Substitution energy and density of states near the Fermi level of vanadium-doped crystals: calculated values

I ran PBE calculations in Quantum ESPRESSO for 9 vanadium-doped crystals, and the table gives their substitution energy and density of states near the Fermi level.

| crystal | crystal structure | defect | substitution energy (eV) | DOS within 0.4 eV of the Fermi level (states/eV per atom) |
|---|---|---|---|---|
| TiAl5CoMo | P4/mmm | V-doped, cell of 32 atoms | 0.188 | 0.768 |
| Ta | bcc | V-doped, cell of 32 atoms | 0.218 | 1.307 |
| TaNb3C3 | R3m | V-doped, cell of 28 atoms | 0.383 | 0.411 |
| TaNbC2 | P-6m2 | V-doped, cell of 36 atoms | 0.411 | 0.448 |
| TiAl4Cu | P4/nmm | V-doped, cell of 24 atoms | 0.441 | 0.665 |
| Ta3NbC4 | Pm-3m | V-doped, cell of 32 atoms | 0.455 | 0.361 |
| Ti2CN | P4/mmm | V-doped, cell of 32 atoms | 1.112 | 0.330 |
| ZrHfTi2N4 | I-4m2 | V-doped, cell of 32 atoms | 1.552 | 0.424 |
| ZrHfTiN3 | P3m1 | V-doped, cell of 24 atoms | 1.600 | 0.374 |

Where the substitution energy is higher, the density of states near the Fermi level is mostly lower. An exception to this is V-doped TiAl4Cu. Its substitution energy (0.441 eV) is higher than that of V-doped TaNb3C3 (0.383 eV), yet its density of states near the Fermi level (0.665 states/eV per atom) is higher than the 0.411 states/eV per atom of V-doped TaNb3C3. The 4 crystals that contain carbon have a mean density of states near the Fermi level of 0.388 states/eV per atom, the others a mean of 0.708 states/eV per atom. Of the crystals in the table, V-doped Ta has the highest density of states near the Fermi level, at 1.307 states/eV per atom, and V-doped Ti2CN has the lowest density of states near the Fermi level, at 0.330 states/eV per atom. The defects are neutral, and their energies are for atoms exchanged with the pure elements.